## Computed elastic constant C12, band gap and elastic constant C13 of crystals that contain magnesium

We run Quantum ESPRESSO with PBEsol on 6 crystals that contain magnesium and report their calculated elastic constant C12, band gap and elastic constant C13 in the table.

```
crystal   structure  C12 (GPa)  band gap (eV)  C13 (GPa)
MgS        wurtzite      49.91          3.309         44
MgTi3B8      P6/mmm      71.04          0.000         80
Mg3ZnO4      P4/mmm      66.09          2.596        109
Ca2MgSbN     P4/mmm      17.09          0.000         39
MgI2       P6_3/mmc      23.28          1.167         11
KMgBi        P4/nmm       6.84          0.462         12
```

We find no clear link between the elastic constant C12 and the band gap in this set.